Computed ionisation energy and band gap of films with (11-20) faces

We report ionisation energy and band gap of 15 films with (11-20) faces, all computed with rev-vdW-DF2 using VASP 6.6.1. Geometries come from an earlier relaxation with PBEsol.

| crystal | crystal structure | film | ionisation energy (eV) | band gap (eV) |
|---|---|---|---|---|
| KYF4(11-20) | R-3m | 5.9 Å | 8.05 | 6.1 |
| AlInO3(11-20) | R3c | 10.3 Å | 6.86 | 1.8 |
| AlInSbP(11-20) | R3m | 10.5 Å | 4.86 | 0.3 |
| Al4C3(11-20) | R-3m | 5.0 Å | 4.84 | 0.3 |
| Si3Ge(11-20) | R3m | 7.8 Å, H-capped | 4.85 | 1.2 |
| Pb2SeS(11-20) | R-3m | 4.3 Å | 4.94 | 1.5 |
| Si2GeC(11-20) | P3m1 | 3.5 Å | 4.85 | 0.3 |
| ScAlInN3(11-20) | P3m1 | 9.4 Å | 4.45 | 0.4 |
| LiAlS2(11-20) | P3m1 | 11.3 Å | 6.20 | 2.4 |
| ScAlN2(11-20) | R-3m | 9.1 Å | 4.01 | 0.9 |
| MgPbO3(11-20) | R3c | 10.8 Å | 7.17 | 0.9 |
| NbCuO3(11-20) | R-3c | 10.3 Å | 5.84 | 0.9 |
| SnGeSiC(11-20) | P3m1 | 7.4 Å | 4.72 | 0.3 |
| ScInSe3(11-20) | P6_3/mmc | 8.6 Å | 5.40 | 1.0 |
| SnPbSeS(11-20) | R3m | 6.3 Å | 4.44 | 0.3 |

Ionisation energy and band gap tend to increase together across the table. Counter to this, the band gap of AlInSbP(11-20) (0.3 eV) is smaller than that of ScAlN2(11-20) (0.9 eV), although AlInSbP(11-20) has the higher ionisation energy (4.86 eV against 4.01 eV). The ionisation energy is highest for KYF4(11-20), at 8.05 eV, and lowest for ScAlN2(11-20), at 4.01 eV.